Films that contain aluminium: mean nearest-neighbour distance, work function and surface energy

The data cover 7 films that contain aluminium. Their mean nearest-neighbour distance, work function and surface energy were computed in Quantum ESPRESSO 7.5 at the PBEsol level.

| crystal | crystal structure | film | mean nearest-neighbour distance (Å) | work function (eV) | surface energy (J/m²) |
|---|---|---|---|---|---|
| AlAs(001) | rock salt | 7.9 Å | 2.58 | 4.9 | 0.61 |
| Al2NiCu(110) | P4/mmm | 8.2 Å | 2.46 | 4.8 | 1.51 |
| AlP(0001) | R-3m | 19.7 Å | 2.32 | 4.6 | 1.54 |
| ZnAl4Cu(100) | I422 | 12.2 Å | 2.51 | 4.4 | 1.21 |
| Al3Ni(11-20) | R-3m | 8.5 Å | 2.47 | 4.2 | 1.43 |
| TiAl(110) | P4/mmm | 8.0 Å | 2.75 | 4.1 | 1.84 |
| Zr3Al(0001) | P6_3/mmc | 10.0 Å | 2.96 | 4.1 | 1.87 |

In most cases, the crystal with the larger work function has the lower surface energy. Some pairs break this pattern. Against the trend, the surface energy of Al2NiCu(110) is higher than that of ZnAl4Cu(100), at 1.51 J/m² against 1.21 J/m². This holds although the work function of Al2NiCu(110) is larger, at 4.8 eV against 4.4 eV. The comparison of AlP(0001) with Al3Ni(11-20) gives another counterexample. For work function, the values are 4.6 eV for AlP(0001) and 4.2 eV for Al3Ni(11-20), so the work function of AlP(0001) is larger. For surface energy, the values are 1.54 J/m² for AlP(0001) and 1.43 J/m² for Al3Ni(11-20), so the surface energy of AlP(0001) is higher.